Table of mean nearest-neighbour distance and effective electron mass for sheets that contain bismuth

The following table summarises the mean nearest-neighbour distance and effective electron mass of 10 sheets that contain bismuth, each calculated with LDA as implemented in VASP.

\begin{tabular}{lrrr}
\hline
crystal & form & mean nearest-neighbour distance (Å) & electron mass (mₑ) \\
\hline
InGeBiS4 & single layer & 2.595 & 0.18 \\
BiIO & single layer & 2.656 & 0.17 \\
Ge2Bi2Se5 & single layer & 2.797 & 0.11 \\
GeBi2Te4 & single layer & 2.993 & 0.10 \\
SnBiSbTe4 & single layer & 3.040 & 0.10 \\
SnBi2Te4 & single layer & 3.061 & 0.09 \\
Bi2TeSe2 & single layer & 2.911 & 0.09 \\
Bi2Te2Se & single layer & 2.990 & 0.08 \\
Bi2Te3 & 3 layers & 3.071 & 0.07 \\
Bi2Te2S & 3 layers & 2.984 & 0.07 \\
\hline
\end{tabular}

The mean effective electron mass is 0.09 mₑ for the 7 crystals that contain tellurium and 0.15 mₑ for all other entries. In most cases, a larger effective electron mass goes together with a smaller mean nearest-neighbour distance.

A comparison of SnBiSbTe4 with Bi2Te2S runs against this tendency: SnBiSbTe4 has a larger effective electron mass (0.10 mₑ against 0.07 mₑ), and yet its mean nearest-neighbour distance, 3.040 Å, is larger than the 2.984 Å of Bi2Te2S. The comparison of GeBi2Te4 with Bi2TeSe2 gives a further counterexample. The effective electron mass is larger for GeBi2Te4 (0.10 mₑ) than for Bi2TeSe2 (0.09 mₑ), while the mean nearest-neighbour distance is larger for GeBi2Te4 (2.993 Å) than for Bi2TeSe2 (2.911 Å).